# Point defects in crystals that contain gallium: change in volume per atom, distance to the site's neighbours and substitution energy

For 9 point defects in crystals that contain gallium, the change in volume per atom, distance to the site's neighbours and substitution energy were calculated in UPET 0.3.1 with PET-OMat-S. The results are tabulated here.

```
crystal	crystal structure	defect	change in volume (%)	mean distance to neighbours (Å)	substitution energy (eV)
GaAlAs2	P2/m	Si-doped, cell of 32 atoms	-0.33	2.42	0.76
GaCuSeS	I2_12_12_1	Hg-doped, cell of 32 atoms	1.57	2.60	1.37
GaN	wurtzite	Ca-doped, cell of 36 atoms	2.79	2.25	1.06
Ga2Pt	antifluorite	Zn-doped, cell of 24 atoms	-0.15	2.64	0.21
MgAlGaO4	Imma	Sb-doped, cell of 28 atoms	5.11	2.20	6.75
GaIn2BiP2	P3m1	Sn-doped, cell of 24 atoms	-1.02	2.69	0.08
Ga2InAs3	Cmc2_1	Zn-doped, cell of 24 atoms	-0.45	2.48	0.41
GaP	wurtzite	Pb-doped, cell of 36 atoms	2.04	2.62	1.93
YGa5Co	P4/mmm	Zr-doped, cell of 28 atoms	-1.69	2.94	0.13
```

Sb-doped MgAlGaO4 has the largest change in volume per atom in the table (5.11 %), and Zr-doped YGa5Co has the smallest change in volume per atom (-1.69 %). Where the substitution energy is higher, the change in volume per atom is usually larger too. One case against the trend: for Si-doped GaAlAs2 the substitution energy is 0.76 eV and the change in volume per atom is -0.33 %, for Zn-doped Ga2Pt the substitution energy is 0.21 eV and the change in volume per atom is -0.15 %. The higher substitution energy here comes with the smaller change in volume per atom. Neutral defects only. The reference for exchanged atoms is the pure elements.